**Distance to the site's neighbours and change in volume per atom in a set of point defects in crystals that contain silicon**

We calculated the distance to the site's neighbours and change in volume per atom of 11 point defects in crystals that contain silicon with PBE in Quantum ESPRESSO, and the table collects the results.

| crystal | crystal structure | defect | mean distance to neighbours (Å) | change in volume (%) |
|---|---|---|---|---|
| Ni3Si | Cu3Au type | 16.7% Co | 2.4762 | −0.3 |
| SiSnC2 | P3m1 | N-doped, cell of 32 atoms | 2.1092 | −0.1 |
| Si2GeSn | P-4m2 | Sb-doped, +0.75% biaxial strain in the (001) plane, cell of 32 atoms | 2.6338 | 0.1 |
| Ta2NbSiC2 | I4mm | Hf-doped, cell of 30 atoms | 2.2279 | 0.6 |
| LaPd2Si2 | I4/mmm | 10% Al, +1.5% biaxial strain in the (001) plane | 2.5568 | 0.6 |
| Si3GeSn2N8 | Pm | 6.25% C | 1.9666 | 1.1 |
| TiCoSi | P-62m | 16.7% Ge | 2.4948 | 1.1 |
| FeRu2Si | Heusler | Au-doped, cell of 32 atoms | 2.6500 | 1.4 |
| SiPbC2 | R3m | 25% Bi, −1% biaxial strain in the (0001) plane | 2.2848 | 2.0 |
| Si2GeO6 | C2 | Al-doped, cell of 36 atoms | 1.7535 | 2.2 |
| Ta3Si | Pm-3n | 12.5% Bi | 2.9954 | 2.2 |

Knowing the change in volume per atom of a crystal in this table says little about its distance to the site's neighbours. The 3 crystals that contain tin have a mean change in volume per atom of 0.4 %, the others one of 1.2 %.